Table of density of states near the Fermi level and mean nearest-neighbour distance, sheets that contain lead

The table below lists the density of states near the Fermi level and mean nearest-neighbour distance of 8 sheets that contain lead, calculated with rev-vdW-DF2 in VASP.

| crystal | form | DOS within 0.2 eV of the Fermi level (states/eV per atom) | mean nearest-neighbour distance (Å) |
|---|---|---|---|
| TiPbTe3 | single layer | 0.556 | 2.8768 |
| TiPbSe3 | single layer | 0.400 | 2.6658 |
| SnPbSe3 | single layer | 0.370 | 2.7922 |
| SiSnPbC | 3 layers | 0.283 | 2.2147 |
| SnPbNF | 3 layers | 0.276 | 2.2750 |
| CuPbO2 | 2 layers | 0.259 | 2.0543 |
| Ge2PbC3 | single layer | 0.172 | 1.9622 |
| Ga2GePbTe2 | 2 layers | 0.079 | 2.6256 |

Of the crystals in the table, TiPbTe3 has the largest mean nearest-neighbour distance (2.8768 Å) and Ge2PbC3 the smallest (1.9622 Å). A larger mean nearest-neighbour distance generally goes together with a higher density of states near the Fermi level in this table. Ga2GePbTe2 and SiSnPbC run against this tendency. Ga2GePbTe2 has the larger mean nearest-neighbour distance of the two (2.6256 Å against 2.2147 Å), yet its density of states near the Fermi level is lower (0.079 states/eV per atom against 0.283 states/eV per atom).